### Films that contain cadmium: computed electron affinity, ionisation energy and minimum direct gap

The calculations covered 6 films that contain cadmium. They were done in SIESTA with PBE. The table records the electron affinity, ionisation energy and minimum direct gap for each. The crystal structures had been relaxed with LDA before these calculations.

\begin{tabular}{lrrrrr}
\hline
crystal & crystal structure & film & electron affinity (eV) & ionisation energy (eV) & minimum direct gap (eV) \\
\hline
CdO(10-10) & wurtzite & 15.5 Å & 5.2 & 5.442 & 0.223 \\
ScInCdO4(11-20) & R3m & 5.1 Å & 3.6 & 5.060 & 1.552 \\
CdSnO3(0001) & R-3 & 14.8 Å & 4.5 & 6.169 & 1.638 \\
ZnCdSe2(11-20) & P3m1 & 8.1 Å & 3.7 & 5.870 & 2.145 \\
Zn2CdHg2Te5(010) & Cm & 4.4 Å & 2.8 & 5.072 & 2.238 \\
MgCdTe2(11-20) & P3m1 & 4.5 Å & 2.8 & 5.747 & 2.993 \\
\hline
\end{tabular}

A larger electron affinity generally went with a smaller minimum direct gap. This was a tendency, not a strict rule. Compare CdSnO3(0001) with ScInCdO4(11-20). The electron affinity of CdSnO3(0001) was 4.5 eV, that of ScInCdO4(11-20) was 3.6 eV. The minimum direct gap came to 1.638 eV and 1.552 eV. So the minimum direct gap of CdSnO3(0001) was larger, against the tendency. Among the crystals that contain oxygen, 3 in all, the electron affinity averaged 4.4 eV. The remaining crystals averaged 3.1 eV.